Calculated defect formation energy, maximum shift of a host atom and outward shift of the neighbours of point defects in crystals that contain zirconium

This entry collects the defect formation energy, maximum shift of a host atom and outward shift of the neighbours of 17 point defects in crystals that contain zirconium. The values are results of SevenNet-l3i5 calculations performed with SevenNet.

| crystal | crystal structure | defect | defect formation energy (eV) | max. shift of a host atom (Å) | mean outward shift of neighbours (Å) |
|---|---|---|---|---|---|
| ZrV2 | cubic Laves | V vacancy, cell of 23 atoms | 1.542 | 0.13 | 0.13 |
| Zr2HfTiO8 | Cmmm | O vacancy (next to 1 Ti and 2 Zr), cell of 23 atoms | 5.846 | 0.20 | 0.11 |
| ZrTi2O | Cmmm | Ti vacancy, cell of 31 atoms | 1.729 | 0.11 | 0.10 |
| Zr2HfCN2 | P-3m1 | Zr vacancy, cell of 23 atoms | 4.795 | 0.10 | 0.08 |
| ZrHfTi2O8 | Pmm2 | Hf-on-Ti antisite (site 2 of 2), cell of 24 atoms | -1.496 | 0.20 | 0.08 |
| ZrTa2C3 | P-3m1 | Ta vacancy, cell of 23 atoms | 5.144 | 0.11 | 0.08 |
| ZrTa5C6 | P-3m1 | Ta vacancy (site 1 of 3), cell of 47 atoms | 4.962 | 0.11 | 0.08 |
| Sr2ZrTiO6 | I4/m | O vacancy (4-fold site), cell of 29 atoms | 5.866 | 0.21 | 0.04 |
| ZrN | NiAs type | N vacancy, cell of 35 atoms | 3.000 | 0.09 | 0.01 |
| ZrTiInN | P-6m2 | In vacancy (next to 6 In and 6 Ti), cell of 31 atoms | 1.875 | 0.02 | 0.01 |
| ZrHfN2 | C2/m | N vacancy (next to 2 Hf and 4 Zr), cell of 31 atoms | 3.106 | 0.03 | 0.00 |
| ZrSi5N8 | I-4 | N vacancy (next to 3 Si), cell of 27 atoms | 4.793 | 0.19 | -0.03 |
| ZrNi2 | cubic Laves | Ni-on-Zr antisite, cell of 24 atoms | -1.572 | 0.32 | -0.05 |
| ZrTaIr2Si2 | Pmn2_1 | Ir vacancy (site 2 of 2), cell of 23 atoms | 2.211 | 0.09 | -0.07 |
| Zr3HfO8 | Pmm2 | O vacancy (site 4 of 6), cell of 23 atoms | 5.847 | 0.16 | -0.07 |
| ZrHf3O8 | Pmm2 | O vacancy (site 5 of 6), cell of 23 atoms | 5.871 | 0.11 | -0.09 |
| Zr3Ge3N8 | R3 | N vacancy (next to 1 Ge), cell of 27 atoms | 1.552 | 0.31 | -0.25 |

At the upper end of the range in outward shift of the neighbours stands the V vacancy in ZrV2, with 0.13 Å. At the lower end stands the N vacancy in Zr3Ge3N8, with -0.25 Å. Within this set of crystals, the outward shift of the neighbours shows no evident dependence on the defect formation energy. With respect to defect formation energy, the V vacancy in ZrV2 and the N vacancy in Zr3Ge3N8 are almost alike, at 1.542 eV and 1.552 eV. With respect to outward shift of the neighbours, they are not: 0.13 Å against -0.25 Å. Each defect is taken to be neutral. In computing its energy, atoms are exchanged with the pure elements.